### A table of computed minimum direct gaps for crystals that contain hydrogen

Computed values of the minimum direct gaps are given for 13 crystals that contain hydrogen. We used PBEsol within FLEUR MaX-R8.1. All structures had been relaxed with PBE before these calculations. The mean atomic mass column requires no calculation. The formula alone determines it.

```
crystal	structure	minimum direct gap (eV)	mean atomic mass (u)
Na2SbH2Cl	Pm	0.762	34.2
Sr2FeH6	Fm-3m	1.199	26.3
Ba2NaLiPd2H6	P-3m1	1.711	43.6
AlH3	R-3c	2.113	7.5
LaHO	Fddd	2.170	52.0
LiH	rock salt	2.740	4.0
CaReH9	P6_3/mmc	3.122	21.4
CaHI	P6_3/mmc	3.230	56.0
RbNaHI	P4mm	3.465	59.1
SrReH9	P6_3/mmc	3.537	25.7
CaHCl	P6_3/mmc	3.543	25.5
Na3HF2	C2/m	4.102	18.0
NaH	rock salt	4.458	12.0
```

At 4.458 eV, NaH shows the largest minimum direct gap of the set. Na2SbH2Cl shows the smallest, with 0.762 eV. The table gives no clear link between the mean atomic mass and the minimum direct gap.